## Effective hole mass, effective electron mass, mean nearest-neighbour distance and band gap of crystals that contain tin

The table below lists the effective hole mass, effective electron mass, mean nearest-neighbour distance and band gap of 8 crystals that contain tin, calculated with r2SCAN+D3(BJ) in the unnamed code.

```
crystal,structure,hole mass (mₑ),electron mass (mₑ),mean nearest-neighbour distance (Å),band gap (eV)
ZnSnO2,P2_1/m,1.3,0.38,2.03,1.19
BeSnP2,I-42d,0.2,0.33,2.26,1.18
ZnSnAsP,Cc,0.2,0.06,2.42,0.84
Zn2GeSnAs4,I-4,0.1,0.04,2.46,0.57
CdSnP2,I-42d,0.2,0.08,2.52,0.86
TiSnSe2S2,P3m1,0.2,0.69,2.54,0.35
HfSn2SeS5,P3m1,0.6,0.51,2.58,1.07
SnSeS,P3m1,0.7,0.37,2.63,1.24
```

On the whole, the larger the band gap, the larger the effective hole mass. The trend has exceptions. BeSnP2 has a larger band gap than HfSn2SeS5 (1.18 eV against 1.07 eV), yet its effective hole mass, 0.2 mₑ, is smaller than that of HfSn2SeS5, 0.6 mₑ. TiSnSe2S2 and SnSeS mark the lower and upper limits of the band gap, with 0.35 eV and 1.24 eV respectively. ZnSnO2 and BeSnP2 have nearly the same band gap (1.19 eV and 1.18 eV), but their effective hole mass differs clearly: 1.3 mₑ against 0.2 mₑ.